Calculations with PBEsol in VASP gave the effective electron mass, effective hole mass and mean nearest-neighbour distance of 7 crystals that contain strontium, which are listed in the table.

| crystal | electron mass (mₑ) | hole mass (mₑ) | mean nearest-neighbour distance (Å) |
|---|---|---|---|
| SrMgMoPbO6 (I-4) | 1.119 | 1.327 | 2.07 |
| Ba3SrS6 (Imm2) | 0.603 | 1.068 | 2.64 |
| Ba2SrSi6N2O12 (P3) | 0.465 | 1.979 | 1.77 |
| SrSnO3 (Pnma) | 0.397 | 1.905 | 2.15 |
| Sr2SnO4 (I4/mmm) | 0.351 | 1.311 | 2.14 |
| BaSr3Mg2P3Cl3 (Cm) | 0.292 | 1.092 | 2.66 |
| Sr3PbSe4 (Pm-3m) | 0.158 | 0.149 | 3.09 |

A larger effective hole mass tended to go with a smaller mean nearest-neighbour distance in this table. Not every pair followed it. SrSnO3 had a larger effective hole mass than SrMgMoPbO6 (1.905 mₑ against 1.327 mₑ), but a mean nearest-neighbour distance of 2.15 Å, which was larger than the 2.07 Å of SrMgMoPbO6. The mean nearest-neighbour distance ranged from 1.77 Å for Ba2SrSi6N2O12 to 3.09 Å for Sr3PbSe4.

Whether every crystal in this data set can be made was not shown by these calculations. Some are known only on paper.